## Data set of densities of states near the Fermi level for crystals that contain carbon

The densities of states near the Fermi level given here for 13 crystals that contain carbon were obtained by calculation, using PBE as implemented in Quantum ESPRESSO 7.5. The crystal structures had been relaxed with r2SCAN before these calculations were made. The mean atomic mass depends only on the formula and is listed for reference, not as a calculated result.

```
crystal     structure  mean atomic mass (u)  DOS within 0.2 eV of the Fermi level (states/eV per atom)
Ta3W3C2N           P3                 125.8                                                      0.400
NbWC           P4/nmm                  96.3                                                      0.469
ZrHf2WC4         C2/m                  85.0                                                      0.299
ZrWC2           P-6m2                  74.8                                                      0.174
Si2Ge3Sn2C         Pm                  65.4                                                      0.044
Nb3WC2N2           Pm                  64.3                                                      0.384
WSiC2          P6_3mc                  59.0                                                      0.350
YNbCS             R3m                  56.5                                                      0.274
Ti4Mo2CN        P-3m1                  51.2                                                      0.886
NbAlC          P4/nmm                  44.0                                                      0.455
MoSiC2         P6_3mc                  37.0                                                      0.342
Ti2CN            Pmm2                  30.4                                                      0.740
Si5C3              Cm                  22.1                                                      0.111
```

Comparing the density of states near the Fermi level with the mean atomic mass across the table, no clear pattern appears. For the 4 crystals in the table that contain nitrogen, the density of states near the Fermi level averages 0.603 states/eV per atom, while the remaining crystals average 0.280 states/eV per atom.